Calculated density of states near the Fermi level, change in volume per atom and distance to the site's neighbours for point defects in crystals that contain lithium

This entry recorded the density of states near the Fermi level, change in volume per atom and distance to the site's neighbours of 7 point defects in crystals that contain lithium. All values were calculated at the PBEsol level with SIESTA.

```
crystal     crystal structure                                                               defect  DOS within 0.4 eV of the Fermi level (states/eV per atom)  change in volume (%)  mean distance to neighbours (Å)
CaLi2             cubic Laves                                           Ba-doped, cell of 24 atoms                                                       0.77                   2.7                            3.722
SrLi2             cubic Laves                                           Na-doped, cell of 48 atoms                                                       0.77                  −1.2                            3.769
Li2InNi                 F-43m                                                             12.5% Co                                                       0.50                   0.1                            2.651
Li4La2InTl               R-3m                                           Zn-doped, cell of 32 atoms                                                       0.44                  −0.7                            3.007
Li                       R-3m                                           Cd-doped, cell of 48 atoms                                                       0.43                  −1.6                            2.944
LiZn3                P6_3/mmc                                           Ga-doped, cell of 24 atoms                                                       0.20                   1.6                            2.703
LiInO                    Cmmm  Pb-doped, −0.8% biaxial strain in the (110) plane, cell of 24 atoms                                                       0.15                   1.7                            2.290
```

The table showed a tendency for crystals of higher density of states near the Fermi level to have a larger distance to the site's neighbours. Not every crystal followed this tendency. Li2InNi with 12.5% Co, with a density of states near the Fermi level of 0.50 states/eV per atom, had a higher density of states near the Fermi level than Cd-doped Li (0.43 states/eV per atom), yet its distance to the site's neighbours of 2.651 Å was smaller than the 2.944 Å of Cd-doped Li.